The table holds 11 crystals of space group Cm that contain oxygen with their volume per atom, formation energy and band gap, all calculated with PBE using Quantum ESPRESSO. Whether every crystal here can be made is not something these calculations show. Some are only on paper.

| crystal | volume per atom (Å³) | formation energy (eV/atom) | band gap (eV) |
|---|---|---|---|
| ZrHf3O8 | 14.8 | -3.43 | 4.700 |
| ZrHf2SnO8 | 14.3 | -2.97 | 3.612 |
| Ca4B3SbO10 | 13.1 | -2.64 | 2.921 |
| Mg3BeO4 | 10.8 | -2.55 | 3.778 |
| Ba3PbS2O10 | 18.3 | -2.12 | 3.461 |
| AlGa3O6 | 10.5 | -2.10 | 2.504 |
| MgZn5O6 | 12.3 | -1.62 | 1.106 |
| MnFeP2O6 | 15.6 | -1.44 | 0.000 |
| MnFeSb2O6 | 13.6 | -1.27 | 0.000 |
| CsRbNa2H4O4 | 18.6 | -1.25 | 2.456 |
| MnFeAs2O6 | 13.4 | -1.22 | 0.000 |

The volume per atom runs from 10.5 Å³ for AlGa3O6 up to 18.6 Å³ for CsRbNa2H4O4. I checked whether the formation energy tracks the volume per atom, and in this set it does not in any clear way. I followed one element down its group: MnFeP2O6 15.6 Å³, MnFeAs2O6 13.4 Å³, MnFeSb2O6 13.6 Å³. The volume per atom goes up at some steps and down at others.